Results for films with (001) faces that contain oxygen: electron affinity and minimum direct gap

This table gives the electron affinity and minimum direct gap of 9 films with (001) faces that contain oxygen. The values are results of calculations with SCAN in VASP. The structures used here come from an earlier relaxation with r2SCAN.

```
crystal        crystal structure    film  electron affinity (eV)  minimum direct gap (eV)
PbO2(001)                 rutile   5.1 Å                     6.2                      0.6
NaIO4(001)                I4_1/a   8.8 Å                     6.0                      2.8
Al2Ge2O7(001)               C2/c   4.6 Å                     3.0                      3.9
BiVO4(001)                I4_1/a   8.7 Å                     5.3                      2.2
Ta2O5(001)                  C2/c  13.4 Å                     5.6                      3.3
NaReO4(001)               I4_1/a   8.7 Å                     4.6                      3.9
AgReO4(001)               I4_1/a   8.5 Å                     5.2                      2.3
GeO2(001)               P4_12_12  10.8 Å                     5.6                      2.7
TaAlO4(001)                 P2/c   7.3 Å                     3.6                      3.4
```

At the top of the range lies PbO2(001), with an electron affinity of 6.2 eV. At the bottom lies Al2Ge2O7(001), with 3.0 eV. The minimum direct gap and the electron affinity tend to move in opposite directions. Where the minimum direct gap is larger, the electron affinity is mostly smaller. Not every pair follows this. NaIO4(001) has a minimum direct gap of 2.8 eV, and BiVO4(001) one of 2.2 eV. The electron affinity of NaIO4(001) is larger, however, at 6.0 eV compared with 5.3 eV. Another exception appears when Ta2O5(001) is compared with AgReO4(001). Ta2O5(001) has a larger minimum direct gap (3.3 eV against 2.3 eV). Its electron affinity is still larger (5.6 eV against 5.2 eV).